I run PBE+D3(BJ) calculations in GPAW 26.7.0 for 11 crystals of three elements, and the table shows the resulting density, mean nearest-neighbour distance and minimum direct gap.

```
crystal           density (g/cm³)  mean nearest-neighbour distance (Å)  minimum direct gap (eV)
Bi2Te2O (P4/nmm)             8.27                                2.721                      0.8
HfSn3S8 (P-3m1)              4.89                                2.567                      0.6
ZnGeBr6 (R3)                 4.64                                2.525                      1.4
ZnPTe3 (C2/m)                5.80                                2.489                      0.4
Al2SbP (R3m)                 3.52                                2.443                      0.5
ScGaCl6 (R3)                 2.78                                2.405                      3.3
LiScS2 (P3m1)                2.37                                2.392                      1.5
MgZn3S4 (Amm2)               3.60                                2.340                      2.3
NaBiO2 (P4mm)                7.22                                2.245                      1.3
MgZn2O3 (P3m1)               4.68                                1.979                      1.3
KClO4 (F-43m)                2.17                                1.752                      5.2
```

The minimum direct gap is largest for KClO4, at 5.2 eV, and smallest for ZnPTe3, at 0.4 eV. I see a tendency for the density to be lower in crystals whose minimum direct gap is larger.

Compare NaBiO2 with Al2SbP. The minimum direct gap is 1.3 eV for NaBiO2 and 0.5 eV for Al2SbP. The density is 7.22 g/cm³ and 3.52 g/cm³. So NaBiO2 has the larger minimum direct gap and yet the higher density. I find the same kind of exception when I compare Bi2Te2O with ZnPTe3. With 0.8 eV against 0.4 eV, Bi2Te2O has the larger minimum direct gap, and still its density is higher: 8.27 g/cm³, where ZnPTe3 gives 5.80 g/cm³.